The table below lists the effective hole mass, formation energy and minimum direct gap of 10 crystals that contain germanium, as calculated with rVV10 in the unnamed code.

\begin{tabular}{lrrrr}
\hline
crystal & structure & hole mass (mₑ) & formation energy (eV/atom) & minimum direct gap (eV) \\
\hline
Y2Ge2O5 & P-3m1 & 1.811 & -2.331 & 0.97 \\
InGeSb3S7 & P3m1 & 0.786 & -0.430 & 0.55 \\
Ga2GeSb2S7 & P3m1 & 0.575 & -0.453 & 0.62 \\
GeSnTeSe & Pm & 0.289 & -0.253 & 0.43 \\
ScGeSnSbSe5 & P3m1 & 0.466 & -0.677 & 0.71 \\
MgGe2Br6 & P-3m1 & 1.763 & -1.176 & 2.24 \\
Ge2SeS & Pmc2\_1 & 0.552 & -0.342 & 1.26 \\
SiGeP2 & P3m1 & 0.446 & -0.062 & 1.25 \\
HfTi2GeO8 & Pmm2 & 2.041 & -2.819 & 1.86 \\
Y2Ge2Te5 & P-3m1 & 1.234 & -0.775 & 0.91 \\
\hline
\end{tabular}

With −0.062 eV/atom, SiGeP2 shows the highest formation energy of the set, while HfTi2GeO8, with −2.819 eV/atom, shows the lowest. For most pairs of crystals in the table, the one with the higher formation energy has the smaller effective hole mass. The tendency does not hold for InGeSb3S7 and ScGeSnSbSe5. With a formation energy of −0.430 eV/atom, InGeSb3S7 exceeds ScGeSnSbSe5 (−0.677 eV/atom) in this respect, but its effective hole mass of 0.786 mₑ is larger than that of ScGeSnSbSe5, which is 0.466 mₑ.